Films that contain strontium, calculated ionisation energy and minimum direct gap

The table below lists the ionisation energy and minimum direct gap of 9 films that contain strontium, calculated at the PBE+D3(BJ) level with CP2K 2026.2.

| crystal | crystal structure | film | ionisation energy (eV) | minimum direct gap (eV) |
|---|---|---|---|---|
| SrS(001) | rock salt | 17.9 Å | 4.54 | 2.83 |
| SrCuO2(001) | Cmcm | 3.9 Å | 4.17 | 0.55 |
| SrCd2Sb2(11-20) | – | 9 Å, Sb at the surface | 3.91 | 0.61 |
| SrCd2SbAs(11-20) | – | 9 Å, As at the surface | 3.70 | 0.40 |
| SrCd2SbP(11-20) | – | 9 Å, P at the surface | 3.61 | 0.46 |
| Sr4BrN2F(11-20) | – | 8 Å, Br at the surface | 2.68 | 0.79 |
| Sr4N2ClF(11-20) | – | 8 Å, Cl at the surface | 2.38 | 0.77 |
| Sr2NF(11-20) | – | 8 Å, F at the surface | 2.21 | 0.62 |
| Sr4HN2F(11-20) | – | 8 Å, H at the surface | 2.20 | 1.07 |

The largest minimum direct gap belongs to SrS(001) (2.83 eV) and the smallest to SrCd2SbAs(11-20) (0.40 eV). The minimum direct gap and the ionisation energy do not appear to be related in any consistent way here.